Point defects in crystals that contain oxygen with their calculated gap between filled and empty levels and maximum atomic spin moment

The table lists the gap between filled and empty levels and maximum atomic spin moment of 16 point defects in crystals that contain oxygen. All values were calculated with HSEsol in VASP 6.6.1. The structures come from an earlier relaxation with PBE.

\begin{tabular}{lrrrr}
\hline
crystal & crystal structure & defect & gap between filled and empty levels (eV) & max. spin moment of an atom (μB) \\
\hline
ZrHfO4 & P2\_1 & Sc-doped, cell of 24 atoms & 0.0 & 0.2 \\
LaLuSO2 & P3m1 & Ca-doped, +1.5\% biaxial strain in the (0001) plane, cell of 35 atoms & 0.0 & 0.2 \\
Ba2ScTaO6 & Amm2 & P-doped, cell of 30 atoms & 0.0 & 0.4 \\
Zr3HfO8 & I-42m & Y-doped, cell of 24 atoms & 0.0 & 0.1 \\
ZrHfSi2O8 & I-4m2 & Si vacancy (site 2 of 2), cell of 35 atoms & 0.1 & 0.8 \\
Mg3HgO4 & Cmmm & Hg vacancy, cell of 31 atoms & 0.2 & 0.2 \\
Mg3Zn2O5 & C2/m & Zn vacancy, cell of 29 atoms & 0.3 & 0.4 \\
PbTiO3 & P4mm & 25\% Sb & 0.5 & 0.3 \\
GaInO3 & P6\_3/mmc & Cd-doped, cell of 30 atoms & 0.8 & 0.2 \\
TiO2 & C222\_1 & Ti vacancy, cell of 35 atoms & 1.0 & 0.7 \\
NbPO5 & P4/nmm & P vacancy, cell of 27 atoms & 1.1 & 1.0 \\
MgSiO3 & C2/m & Ag-doped, cell of 30 atoms & 1.4 & 0.5 \\
MnCr2O4 & spinel & Cr-on-Mn antisite, cell of 28 atoms & 2.4 & 4.5 \\
MgZn2O3 & P3m1 & Cu-doped, cell of 36 atoms & 2.6 & 0.8 \\
SnO2 & P4\_2/mnm & V-doped, cell of 24 atoms & 2.6 & 1.0 \\
HfGeO4 & I4\_1/a & V-doped, cell of 24 atoms & 2.9 & 1.1 \\
\hline
\end{tabular}

Crystals that contain zirconium, 3 in all, average 0.0 eV in gap between filled and empty levels, against 1.2 eV for the rest. The gap between filled and empty levels mostly follows the maximum atomic spin moment. A larger maximum atomic spin moment usually comes with a larger gap between filled and empty levels. Not every crystal fits. P-doped Ba2ScTaO6 has the larger maximum atomic spin moment (0.4 μB, against 0.2 μB for Cd-doped GaInO3) but the smaller gap between filled and empty levels (0.0 eV, against 0.8 eV).